The mean nearest-neighbour distance, formation energy and density of crystals that contain mercury

For 6 crystals that contain mercury, the mean nearest-neighbour distance, formation energy and density were calculated with LDA using SIESTA and are given below.

| crystal | structure | mean nearest-neighbour distance (Å) | formation energy (eV/atom) | density (g/cm³) |
|---|---|---|---|---|
| HgS | P3_121 | 2.6992 | −0.26 | 9.63 |
| Zn2HgSe3 | Immm | 2.6334 | −0.31 | 7.94 |
| MgHgO2 | P3m1 | 2.0100 | −1.85 | 7.68 |
| ZnHg4S5 | I-4m2 | 2.4673 | −0.45 | 7.25 |
| HgCdTe2 | Pmc2_1 | 2.7861 | −0.19 | 7.04 |
| Mg2Hg2Te3S | Pmm2 | 2.6236 | −0.57 | 5.89 |

Crystals with a larger mean nearest-neighbour distance tend to have a higher formation energy as well. The trend does not hold for Mg2Hg2Te3S and ZnHg4S5. Although the mean nearest-neighbour distance of Mg2Hg2Te3S is larger (2.6236 Å versus 2.4673 Å), its formation energy, −0.57 eV/atom, is lower than that of ZnHg4S5, −0.45 eV/atom. The highest formation energy belongs to HgCdTe2 (−0.19 eV/atom), the lowest to MgHgO2 (−1.85 eV/atom).